Crystals of three elements compared by mean nearest-neighbour distance, formation energy and minimum optical phonon frequency

Below are the mean nearest-neighbour distance, formation energy and minimum optical phonon frequency of 9 crystals of three elements. The values are results of PBEsol calculations carried out with the unnamed plane-wave code. The column of mean atomic mass is derived from the formula of each crystal rather than calculated.

| crystal | structure | mean nearest-neighbour distance (Å) | formation energy (eV/atom) | mean atomic mass (u) | min. optical phonon at Γ (cm⁻¹) |
|---|---|---|---|---|---|
| NaSnP | P6_3mc | 2.711 | -0.3156 | 57.56 | 35.7 |
| InAlN2 | C2/m | 2.109 | -0.3865 | 42.45 | -143.3 |
| In2SbAs | P3m1 | 2.687 | -0.1100 | 106.58 | 31.9 |
| Mn3AlIr4 | Im-3m | 2.595 | -0.2848 | 120.08 | 101.2 |
| Ti3W3Si4 | Amm2 | 2.463 | -0.5811 | 80.75 | 99.5 |
| In3BN4 | P3m1 | 1.929 | 0.1605 | 51.41 | -283.4 |
| Pb2SeS | P2/m | 2.981 | -0.5474 | 131.36 | 33.7 |
| In2Ge3O6 | I4/mmm | 2.013 | -0.9209 | 49.41 | -184.0 |
| Ag3PO4 | R3c | 1.788 | -1.0598 | 52.32 | 30.0 |

The highest minimum optical phonon frequency in the table is that of Mn3AlIr4, 101.2 cm⁻¹, and the lowest is that of In3BN4, -283.4 cm⁻¹. Crystals with a higher minimum optical phonon frequency mostly also have a higher mean atomic mass. NaSnP has a higher minimum optical phonon frequency than In2SbAs (35.7 cm⁻¹ against 31.9 cm⁻¹), but its mean atomic mass is lower (57.56 u against 106.58 u).

Negative entries in the phonon table represent imaginary frequencies, which show that the structure is not stable in the form given.